Crystals of space group I-4m2: volume per atom and density

For 6 crystals of space group I-4m2 we calculated the volume per atom and density with PBEsol, using the unnamed plane-wave code. The results are collected in the table below. It should be borne in mind that the mean atomic mass is determined by the formula and not by the calculations.

```
crystal,mean atomic mass (u),volume per atom (Å³),density (g/cm³)
BC5,12,5.9,3.31
BeS,21,14.2,2.41
GaP,50,20.1,4.16
GaAs,72,22.6,5.32
WS2,83,16.1,8.54
GaSb,96,22.9,6.96
```

GaSb shows the largest volume per atom (22.9 Å³) and BC5 the smallest (5.9 Å³). The mean atomic mass and the volume per atom broadly increase together across the table.

The comparison of WS2 with GaP runs counter to this trend. Although WS2 has the higher mean atomic mass of the two (83 u against 50 u), its volume per atom is smaller (16.1 Å³ against 20.1 Å³). Crystals that contain gallium, of which there are 3, show a mean volume per atom of 21.9 Å³, against 12.1 Å³ for the rest of the table.